### A look at lattice parameter a, band gap and maximum zone-centre phonon frequency without LO shift in crystals of space group P-42m that contain oxygen

Here are 11 crystals of space group P-42m that contain oxygen, with their lattice parameter a, band gap and maximum zone-centre phonon frequency without LO shift as calculated with PBEsol using the unnamed code.

```
crystal	a (Å)	band gap (eV)	max. phonon at Γ, no LO shift (cm⁻¹)
ZrHf3O8	5.0507	4.371	711
InAuO	4.9770	0.000	576
HfTi3O8	4.8355	2.480	775
ZrHf2TiO8	5.0374	3.440	729
Zr3HfO8	5.0631	4.108	703
InAgO	5.1643	0.000	547
LiInO	4.8024	0.000	671
NaInO	5.0324	0.000	437
HfGe3O8	4.7023	1.704	815
InCuO	4.2797	0.000	659
HfSn3O8	5.0414	1.749	706
```

Where the maximum zone-centre phonon frequency without LO shift is higher, the band gap is mostly larger too. HfGe3O8 and Zr3HfO8 go against this tendency. HfGe3O8 has the higher maximum zone-centre phonon frequency without LO shift (815 cm⁻¹ against 703 cm⁻¹), yet its band gap is smaller than that of Zr3HfO8: 1.704 eV compared with 4.108 eV. Although Zr3HfO8 and HfSn3O8 share nearly the same maximum zone-centre phonon frequency without LO shift (703 cm⁻¹ and 706 cm⁻¹), they differ clearly in band gap, with 4.108 eV and 1.749 eV.